Calculated maximum atomic spin moment and density of crystals that contain manganese

Calculations with PBE in GPAW gave the maximum atomic spin moment and density listed here for 9 crystals that contain manganese. The calculations do not settle which of these crystals can actually be made. Some of them exist only on paper.

| crystal | max. spin moment of an atom (μB) | density (g/cm³) |
|---|---|---|
| MnTe2 (Pa-3) | 3.294 | 7.00 |
| Mn2In8CuAu (P422) | 3.268 | 8.40 |
| Ba2MnNiO6 (P4/mmm) | 2.337 | 6.46 |
| MnO2 (P4_2nm) | 2.500 | 5.05 |
| RbKMnF4 (I4mm) | 4.463 | 3.37 |
| Mn2Sn (P6_3/mmc) | 3.027 | 7.93 |
| MnBiO3 (R3) | 4.105 | 8.19 |
| MnFeCoNi9 (P4mm) | 3.233 | 8.66 |
| Ba3SrMn4O12 (P-3m1) | 2.682 | 5.84 |

The highest density in the table belongs to MnFeCoNi9, at 8.66 g/cm³, and the lowest to RbKMnF4, at 3.37 g/cm³. The density and the maximum atomic spin moment show no clear relation in this table.